## Change in volume per atom and maximum gap near the Fermi level, calculated for silver-doped crystals

For each of 13 silver-doped crystals, the table gives the change in volume per atom and maximum gap near the Fermi level as calculated with r2SCAN+rVV10 in the unnamed plane-wave code.

| crystal | crystal structure | defect | change in volume (%) | max. gap near the Fermi level (eV) |
|---|---|---|---|---|
| ZnTe | wurtzite | Ag-doped, cell of 36 atoms | 0.347 | 1.73 |
| ZnCu2SiTe4 | I-42m | Ag-doped, cell of 32 atoms | 0.484 | 0.54 |
| BaYCuS3 | Cmcm | Ag-doped, cell of 36 atoms | 0.927 | 1.43 |
| SnBiSbTe4 | C2/m | Ag-doped, cell of 42 atoms | −2.041 | 0.50 |
| Cu3PSe4 | Pmn2_1 | Ag-doped, cell of 32 atoms | 1.652 | 0.40 |
| ZnS | wurtzite | Ag-doped, cell of 36 atoms | 0.798 | 2.49 |
| GeBi2Te4 | R-3m | Ag-doped, cell of 28 atoms | −3.896 | 0.82 |
| MoO3 | P2_1/m | Ag-doped, cell of 32 atoms | 1.569 | 0.51 |
| ZrS2 | CdI2 type | Ag-doped, cell of 27 atoms | −1.431 | 0.78 |
| LiNbO3 | R3c | Ag-doped, cell of 40 atoms | 3.034 | 2.77 |
| Sb2Te3 | R-3m | Ag-doped, cell of 35 atoms | −2.099 | 0.50 |
| ZnO | zinc blende | Ag-doped, cell of 32 atoms | 1.685 | 0.78 |
| CuBSe2 | I-42d | Ag-doped, cell of 40 atoms | 1.354 | 1.68 |

Values of maximum gap near the Fermi level range from 0.40 eV for Ag-doped Cu3PSe4 to 2.77 eV for Ag-doped LiNbO3. No clear link between the maximum gap near the Fermi level and the change in volume per atom appears in these data.